## The net spin moments per atom of crystals that contain cadmium

For 16 crystals that contain cadmium, we calculated the net spin moments per atom with SCAN, using VASP 6.6.1, and gathered the results in the table. The atomic positions and cell shapes come from an earlier relaxation with PBE. One property here is not a result of the calculations at all: the mean atomic mass follows from the formula alone.

<table>
<tr><th>crystal</th><th>structure</th><th>net moment per atom (μB)</th><th>mean atomic mass (u)</th></tr>
<tr><td>Eu2CdHg</td><td>Heusler</td><td>3.580</td><td>154.23</td></tr>
<tr><td>EuCdTeS</td><td>R3m</td><td>1.750</td><td>106.01</td></tr>
<tr><td>CdFe2O4</td><td>spinel</td><td>1.429</td><td>41.16</td></tr>
<tr><td>CdFe4GeO8</td><td>F-43m</td><td>1.286</td><td>38.32</td></tr>
<tr><td>Mn2ZnCdTe4</td><td>R3m</td><td>1.250</td><td>99.76</td></tr>
<tr><td>MnCdSe2</td><td>R3m</td><td>1.250</td><td>81.32</td></tr>
<tr><td>MnCdO2</td><td>P4/mmm</td><td>1.250</td><td>49.84</td></tr>
<tr><td>EuLu3Cd2Hg2</td><td>P-4m2</td><td>0.896</td><td>162.86</td></tr>
<tr><td>CdCoO2</td><td>P4/mmm</td><td>0.750</td><td>50.84</td></tr>
<tr><td>Sr3CdFe2O6</td><td>C2/m</td><td>0.629</td><td>48.58</td></tr>
<tr><td>CdNiAg3Se4</td><td>P-43m</td><td>0.134</td><td>90.07</td></tr>
<tr><td>MgCd2CuO4</td><td>Amm2</td><td>0.125</td><td>47.08</td></tr>
<tr><td>Mn2Cd2N</td><td>Cmmm</td><td>0.000</td><td>69.74</td></tr>
<tr><td>CdCoO2</td><td>Pmmm</td><td>0.000</td><td>50.84</td></tr>
<tr><td>MnCdPb2O4</td><td>P4/mmm</td><td>0.000</td><td>80.72</td></tr>
<tr><td>CdFe</td><td>P6/mmm</td><td>0.000</td><td>84.13</td></tr>
</table>

On average, the net spin moment per atom is 2.075 μB for the 3 crystals that contain europium and 0.623 μB for the others. There is no clear trend linking mean atomic mass and net spin moment per atom among these crystals.